## Sheets that contain selenium compared by electron affinity, mean nearest-neighbour distance and ionisation energy

We report here the electron affinity, mean nearest-neighbour distance and ionisation energy of 9 sheets that contain selenium. Each value comes from a PBE+D3(BJ) calculation run in GPAW.

| crystal | form | electron affinity (eV) | mean nearest-neighbour distance (Å) | ionisation energy (eV) |
|---|---|---|---|---|
| In3Se2S | single layer | 4.407 | 2.59 | 6.096 |
| ZrHfSeS3 | 2 layers | 5.253 | 2.56 | 5.990 |
| HfSeS | parallel, S over Hf | 5.148 | 2.59 | 5.714 |
| Bi2Se2S | 3 layers | 5.095 | 2.87 | 5.490 |
| GaSe | 2 layers | 3.964 | 2.47 | 5.459 |
| P2Se3 | single layer | 3.638 | 2.30 | 5.436 |
| NbSe2Br2 | 2 layers | 4.168 | 2.54 | 5.118 |
| SrSbSe2F | single layer | 4.763 | 2.59 | 4.795 |
| Ga2TeSe | 4 layers | 4.043 | 2.52 | 4.722 |

At the upper end of the mean nearest-neighbour distance column stands Bi2Se2S with 2.87 Å. At the lower end stands P2Se3 with 2.30 Å. The electron affinity and the mean nearest-neighbour distance tend to rise together: a larger electron affinity usually comes with a larger mean nearest-neighbour distance. Against this trend, ZrHfSeS3 has a larger electron affinity than In3Se2S (5.253 eV versus 4.407 eV), and still the mean nearest-neighbour distance of ZrHfSeS3 is smaller: 2.56 Å against 2.59 Å.